Calculations with PBE+D3(BJ), run in VASP 6.6.1, provide the volume per atom and density of the 16 crystals that contain indium listed below. The mean atomic mass is obtained from the formula, not from the computational results.

<table>
<tr><th>crystal</th><th>volume per atom (Å³)</th><th>mean atomic mass (u)</th><th>density (g/cm³)</th></tr>
<tr><td>InSe8 (P-3m1)</td><td>29.22</td><td>83</td><td>4.7</td></tr>
<tr><td>AgInTe2 (I-42d)</td><td>33.46</td><td>119</td><td>5.9</td></tr>
<tr><td>In2Pt (antifluorite)</td><td>21.87</td><td>142</td><td>10.7</td></tr>
<tr><td>InTe (I4/mcm)</td><td>34.00</td><td>121</td><td>5.9</td></tr>
<tr><td>InPd (CsCl type)</td><td>17.32</td><td>111</td><td>10.6</td></tr>
<tr><td>InSb3 (P4bm)</td><td>26.51</td><td>120</td><td>7.5</td></tr>
<tr><td>ZnIn2Te4 (I-4)</td><td>32.92</td><td>115</td><td>5.8</td></tr>
<tr><td>InAg3 (Cu3Au type)</td><td>17.97</td><td>110</td><td>10.1</td></tr>
<tr><td>InTe (rock salt)</td><td>29.57</td><td>121</td><td>6.8</td></tr>
<tr><td>InP (rock salt)</td><td>20.41</td><td>73</td><td>5.9</td></tr>
<tr><td>GdIn3 (Cu3Au type)</td><td>24.25</td><td>125</td><td>8.6</td></tr>
<tr><td>La3In (Cu3Au type)</td><td>30.94</td><td>133</td><td>7.1</td></tr>
<tr><td>InRh (CsCl type)</td><td>16.41</td><td>109</td><td>11.0</td></tr>
<tr><td>In3As (Cu3Au type)</td><td>24.41</td><td>105</td><td>7.1</td></tr>
<tr><td>InSb (I-4m2)</td><td>26.97</td><td>118</td><td>7.3</td></tr>
<tr><td>InSe (P-3m1)</td><td>31.26</td><td>97</td><td>5.1</td></tr>
</table>

A higher density is usually accompanied by a smaller volume per atom in this table. An exception is InSb compared with InP. Its density is higher: 7.3 g/cm³ versus 5.9 g/cm³. Its volume per atom is larger: 26.97 Å³ versus 20.41 Å³. The difference in density between InSb and InP is explained by atomic mass alone. The atoms of InSb are heavier on average, at 118 u against 73 u, which more than offsets their larger volume per atom. Averaged over the 4 crystals that contain tellurium, the density is 6.1 g/cm³. For the remaining crystals the average is 8.0 g/cm³.